## Table of minimum optical phonon frequency and maximum zone-centre phonon frequency without LO shift for crystals of space group Cmcm

The table below gives the minimum optical phonon frequency and maximum zone-centre phonon frequency without LO shift of 18 crystals of space group Cmcm, calculated with SevenNet-0 in SevenNet.

```
crystal    min. optical phonon at Γ (cm⁻¹)  max. phonon at Γ, no LO shift (cm⁻¹)
Al3NiCuIr                           -54.58                                   357
MgGe2O5                             113.46                                   822
Cr2WB3                               88.25                                   788
ScSi                                 76.29                                   350
HgPbO3                              -85.56                                   475
MgHf2O5                              62.33                                   689
CaSi                                117.21                                   294
CuAgS                                33.58                                   276
TiMoB3                               70.32                                   784
K2PbO3                              -97.30                                   569
ThRbCuS3                             29.84                                   308
TaPO4                               113.68                                   972
Hf3Pd2Si3                            49.92                                   438
MnPO4                               112.36                                   972
ThNaCuS3                             39.94                                   301
CaCu2Sn2                            -40.23                                   209
ZrGaH3                             -228.30                                  1441
MoSiGe                               82.63                                   330
```

The minimum optical phonon frequency is highest for CaSi and lowest for ZrGaH3, at 117.21 cm⁻¹ and -228.30 cm⁻¹. Across these crystals, the minimum optical phonon frequency and the maximum zone-centre phonon frequency without LO shift vary without any clear relation to each other.

Regarding the phonon frequencies listed in the table, please read any negative entry as an imaginary frequency. Such a mode means the structure, as given, is not stable.